# Point defects in crystals that contain tellurium compared by change in volume per atom and distance to the site's neighbours

The table below lists the change in volume per atom and distance to the site's neighbours of 13 point defects in crystals that contain tellurium, all calculated with PET-MAD-S 1.6+D3(BJ) in UPET.

| crystal | crystal structure | defect | change in volume (%) | mean distance to neighbours (Å) |
|---|---|---|---|---|
| GaCuTe2 | I-42d | Zn-doped, cell of 40 atoms | 0.9 | 2.635 |
| Sb2Te3 | R-3m | 7.14% Mg | -0.9 | 2.991 |
| Cs2Te5 | Cmcm | 12.5% Ba | -2.7 | 3.822 |
| GaInTeSe | R3m | 25% Hg, −2.4% biaxial strain in the (0001) plane | -1.2 | 2.666 |
| Te | P3_221 | 11.1% Sb | -5.4 | 2.901 |
| In4TeSe2S | P3m1 | Sn-doped, cell of 32 atoms | 0.2 | 2.705 |
| BiSbTe2Se | R3m | 25% As | -1.3 | 2.983 |
| Bi2TeSe | P3m1 | 5.56% Sn | -0.2 | 3.237 |
| Bi2Te2S | R-3m | Sb-doped, cell of 35 atoms | -0.2 | 2.980 |
| HgTe | zinc blende | Au-doped, cell of 32 atoms | -1.2 | 2.703 |
| CdHg3Te4 | Pmm2 | Li-doped, cell of 32 atoms | -1.4 | 2.694 |
| ZnTe | zinc blende | Hg-doped, cell of 32 atoms | 1.3 | 2.794 |
| MgHgTe2 | I-42d | 10% Ag | -0.4 | 2.750 |

The distance to the site's neighbours does not follow the change in volume per atom in any recognisable way in this set. Of the crystals in the table, Cs2Te5 with 12.5% Ba has the largest distance to the site's neighbours, 3.822 Å, and Zn-doped GaCuTe2 has the smallest, 2.635 Å.